### Results for crystals of space group Cc: minimum direct gap and formation energy

We calculated minimum direct gap and formation energy for 16 crystals of space group Cc. All values come from PBEsol calculations carried out in the unnamed code.

```
crystal    minimum direct gap (eV)  formation energy (eV/atom)
SiGe5P8                       0.21                      0.1155
AlAuAsBr                      1.37                     -0.3594
GaIn2AsP2                     0.49                     -0.2503
ZnCd2Se3                      0.66                     -0.5971
Ca2MgTe3                      2.77                     -1.1592
ZnSnAsP                       0.33                     -0.1679
SiSnN2O                       2.42                     -0.9808
Ca2MgSe3                      2.93                     -1.5414
TiGeN2O                       2.72                     -1.2133
Al2TeSeS                      2.50                     -0.7760
In2S3                         1.53                     -0.5662
Ga2TeSeS                      1.83                     -0.5241
AgHgAsO3                      1.69                     -0.6206
Ca2MgS3                       3.49                     -1.7235
AgHgAsS3                      1.17                     -0.1617
MgCd2Se3                      1.14                     -0.7818
```

On the whole, minimum direct gap and formation energy move in opposite directions here: where the minimum direct gap is larger, the formation energy is mostly lower. A departure from this pattern is seen for Ga2TeSeS and MgCd2Se3. Their minimum direct gaps are 1.83 eV and 1.14 eV, so Ga2TeSeS has the larger minimum direct gap, but the formation energies are -0.5241 eV/atom and -0.7818 eV/atom, so the formation energy of Ga2TeSeS is higher. The same kind of deviation appears for AlAuAsBr and ZnCd2Se3. With 1.37 eV, AlAuAsBr has the larger minimum direct gap of the two (against 0.66 eV for ZnCd2Se3), and yet its formation energy of -0.3594 eV/atom is higher than the value of -0.5971 eV/atom for ZnCd2Se3. The 3 crystals that contain calcium have a mean formation energy of -1.4747 eV/atom, compared with -0.5295 eV/atom for the others. The highest formation energy in the table belongs to SiGe5P8 (0.1155 eV/atom), the lowest to Ca2MgS3 (-1.7235 eV/atom).